## Values of band gap and mean nearest-neighbour distance for crystals that contain oxygen

For 10 crystals that contain oxygen, the band gap and mean nearest-neighbour distance were computed with PBE0 using the unnamed plane-wave code, and the results are given in the table. The chemical formula fixes the mean atomic mass, so this quantity requires no calculation.

```json
[
  {"crystal": "Bi2SeO2", "structure": "I4/mmm", "mean atomic mass (u)": 105.8, "band gap (eV)": 1.8, "mean nearest-neighbour distance (Å)": 2.5026},
  {"crystal": "CdO", "structure": "R3m", "mean atomic mass (u)": 64.2, "band gap (eV)": 1.7, "mean nearest-neighbour distance (Å)": 2.1928},
  {"crystal": "W2SO5", "structure": "P4mm", "mean atomic mass (u)": 60.0, "band gap (eV)": 2.3, "mean nearest-neighbour distance (Å)": 1.8620},
  {"crystal": "CaPbO3", "structure": "R-3", "mean atomic mass (u)": 59.1, "band gap (eV)": 3.7, "mean nearest-neighbour distance (Å)": 2.1691},
  {"crystal": "SnO2", "structure": "I4_1/amd", "mean atomic mass (u)": 50.2, "band gap (eV)": 4.2, "mean nearest-neighbour distance (Å)": 2.0505},
  {"crystal": "HfTiO4", "structure": "I4_1md", "mean atomic mass (u)": 48.4, "band gap (eV)": 4.8, "mean nearest-neighbour distance (Å)": 1.9611},
  {"crystal": "CaSnO3", "structure": "R-3", "mean atomic mass (u)": 41.4, "band gap (eV)": 5.6, "mean nearest-neighbour distance (Å)": 2.0972},
  {"crystal": "TiSnO4", "structure": "I-4m2", "mean atomic mass (u)": 38.4, "band gap (eV)": 4.8, "mean nearest-neighbour distance (Å)": 1.9777},
  {"crystal": "Ti3SnO8", "structure": "C222", "mean atomic mass (u)": 32.5, "band gap (eV)": 4.8, "mean nearest-neighbour distance (Å)": 1.9330},
  {"crystal": "CaTiO3", "structure": "R-3", "mean atomic mass (u)": 27.2, "band gap (eV)": 6.3, "mean nearest-neighbour distance (Å)": 1.9549}
]
```

Across the table, the mean atomic mass is usually lower where the band gap is larger. Against this tendency, the mean atomic mass of CaSnO3 is higher than that of Ti3SnO8, 41.4 u as opposed to 32.5 u, even though CaSnO3 has the larger band gap of the two (5.6 eV as opposed to 4.8 eV). Averaged over the 4 crystals that contain titanium, the band gap is 5.2 eV. The remaining crystals give a mean of 3.2 eV.